Computed band gaps of crystals that contain cadmium

Computed values of the band gaps are given for 13 crystals that contain cadmium. We used vdW-DF-cx within VASP 6.6.1. Before computing these properties, we relaxed each structure with r2SCAN. We list the mean atomic mass for reference. It derives from the formula, not from the calculations.

| crystal | structure | band gap (eV) | mean atomic mass (u) |
|---|---|---|---|
| CdHgSeS | Ima2 | 0.0 | 106.0 |
| Cd3SnTe2S2 | P4/mmm | 0.0 | 96.9 |
| TlCd2AgSe4 | I-42m | 0.0 | 106.6 |
| Cd4TeSe3 | Cm | 0.3 | 101.8 |
| Cd4HgTe5 | I-4 | 0.3 | 128.8 |
| GaCd2AgSe4 | I-42m | 0.3 | 89.8 |
| Cd2TeSe | I-42d | 0.5 | 107.8 |
| Cd2SeS | P3m1 | 0.6 | 84.0 |
| Cd6TeS5 | C2 | 0.8 | 80.2 |
| Y2CdS4 | spinel | 1.1 | 59.8 |
| GaIn3Cd2O8 | R-3m | 1.1 | 54.8 |
| CdZnS2 | I-42d | 1.4 | 60.5 |
| CdCN2 | R-3m | 2.3 | 38.1 |

We separate the 6 crystals that contain selenium from the rest. Their mean band gap is 0.3 eV, against 1.0 eV for the others. A higher mean atomic mass usually goes with a smaller band gap in this set. Compare Cd2TeSe with Cd3SnTe2S2. The mean atomic mass is higher for Cd2TeSe (107.8 u against 96.9 u). The band gap is larger for Cd2TeSe (0.5 eV against 0.0 eV). The trend likewise fails for Cd4HgTe5 and CdHgSeS. With 128.8 u against 106.0 u, Cd4HgTe5 has the higher mean atomic mass. The band gap of Cd4HgTe5 (0.3 eV) is still larger than that of CdHgSeS (0.0 eV).